The band gaps in this table belong to 10 crystals that contain lead and result from calculations with HSEsol in the unnamed plane-wave code. The structures come from an earlier relaxation with r2SCAN, not with the method used here. You do not need a calculation for the mean atomic mass, since the formula already gives it.

\begin{tabular}{lrrr}
\hline
crystal & structure & mean atomic mass (u) & band gap (eV) \\
\hline
SrZr2PbO6 & I-42m & 57 & 4.47 \\
BaZr2PbO6 & I-42m & 62 & 4.42 \\
ZrHfPb2O6 & Fm-3m & 78 & 3.39 \\
ZrTi2Pb3O9 & Cmmm & 64 & 3.25 \\
Hf3SnPb2O9 & P-3m1 & 81 & 3.12 \\
Ti3SnPb2O9 & P-3m1 & 55 & 2.39 \\
Ba2HfPbO6 & P4/mmm & 76 & 1.44 \\
Pb3Se2S & Immm & 135 & 0.72 \\
Cd2SnPbS4 & Cmmm & 85 & 0.00 \\
Hg2SnPbS4 & Cmmm & 107 & 0.00 \\
\hline
\end{tabular}

- As the band gap rises, the mean atomic mass tends to fall.
- ZrHfPb2O6 and Ti3SnPb2O9 go against the tendency. The band gap of ZrHfPb2O6 is larger (3.39 eV, compared with 2.39 eV), and still its mean atomic mass is higher: 78 u compared with 55 u.
- Split the table into the 3 crystals that contain sulfur and the rest. The mean band gap is 0.24 eV in the first group and 3.21 eV in the second.

Calculations like these leave open whether every crystal in the list can be made, and some of them exist only on paper.